Minimum direct gaps of crystals that contain aluminium

This table covers 6 crystals that contain aluminium. The columns give minimum direct gaps, calculated with PBE in SIESTA. Before these calculations, the structures had been relaxed with PBEsol. Unlike the other values, the mean atomic mass is fixed by the formula.

```
crystal            minimum direct gap (eV)  mean atomic mass (u)
ScAlGa2N4 (P-42m)                    3.049                  33.4
Al5Ga2As7 (C2)                       1.670                  57.1
AlN (wurtzite)                       4.352                  20.5
ScAlN2 (I4_1/amd)                    1.004                  25.0
ZrAl2PbO6 (R32)                      2.758                  44.8
AlIn4As2P3 (R3m)                     0.561                  72.9
```

AlN has the largest minimum direct gap in the table, 4.352 eV. The smallest minimum direct gap belongs to AlIn4As2P3, with 0.561 eV. Where the minimum direct gap is larger, the mean atomic mass is mostly lower. ZrAl2PbO6 and ScAlN2 break the trend. The minimum direct gap is larger for ZrAl2PbO6 (2.758 eV) than for ScAlN2 (1.004 eV). The mean atomic mass is higher for ZrAl2PbO6 (44.8 u) than for ScAlN2 (25.0 u).